This table holds mean nearest-neighbour distance, maximum atomic spin moment and ionisation energy for 7 films that contain fluorine, each obtained from r2SCAN calculations run in the unnamed plane-wave code.

| crystal | crystal structure | film | mean nearest-neighbour distance (Å) | max. spin moment of an atom (μB) | ionisation energy (eV) |
|---|---|---|---|---|---|
| Sr2Fe2Se2OF2(100) | I4/mmm | 4.0 Å | 2.31 | 3.388 | 4.4 |
| MoBiF6(10-10) | R-3 | 4.9 Å | 2.07 | 1.945 | 5.4 |
| LiCoF4(010) | P2_1/c | 7.2 Å | 1.84 | 2.929 | 8.2 |
| MgFeF4(100) | Cmmm | 10.0 Å | 1.97 | 3.437 | 4.5 |
| MnNiF6(11-20) | R-3 | 9.9 Å | 1.81 | 2.829 | 8.3 |
| LiCu2F5(001) | Cmcm | 4.9 Å | 1.87 | 0.738 | 7.8 |
| Cs2TlMoF6(110) | Fm-3m | 6.8 Å | 2.27 | 1.641 | 3.5 |

MnNiF6(11-20) has the highest ionisation energy in the table, 8.3 eV, and Cs2TlMoF6(110) the lowest, 3.5 eV. Crystals with a higher ionisation energy mostly have a smaller mean nearest-neighbour distance. Compare Sr2Fe2Se2OF2(100) with Cs2TlMoF6(110): ionisation energy 4.4 eV and 3.5 eV, mean nearest-neighbour distance 2.31 Å and 2.27 Å. Here the higher ionisation energy comes with the larger mean nearest-neighbour distance.